This entry collects density and volume per atom for 10 crystals with the zinc-blende structure. None of the values is measured: I calculated all of them in SevenNet 0.13.0 with SevenNet-l3i5.

| crystal | density (g/cm³) | volume per atom (Å³) |
|---|---|---|
| CuO | 5.65 | 11.68 |
| MoC | 6.91 | 12.97 |
| NbC | 6.07 | 14.36 |
| BSb | 5.97 | 18.42 |
| TiGe | 3.87 | 25.82 |
| GaSb | 5.42 | 29.32 |
| MnSb | 4.94 | 29.70 |
| AlSb | 4.07 | 30.33 |
| MgTe | 3.64 | 34.62 |
| InSb | 5.36 | 36.68 |

A larger volume per atom mostly goes with a lower density in this table. The density of InSb is higher than that of TiGe (5.36 g/cm³ against 3.87 g/cm³), even though InSb has the larger volume per atom (36.68 Å³ against 25.82 Å³).

The greater density of InSb comes from its heavier atoms. Their mean mass is 118 u, compared with 60 u for TiGe, and this outweighs the larger volume per atom. A mean volume per atom of 28.89 Å³ for the 5 crystals that contain antimony stands against a mean of 19.89 Å³ for all others. The largest volume per atom in the table belongs to InSb (36.68 Å³), the smallest to CuO (11.68 Å³). In the series BSb 18.42 Å³, AlSb 30.33 Å³, GaSb 29.32 Å³, InSb 36.68 Å³ a single element descends its group, and the volume per atom rises at some steps and falls at others.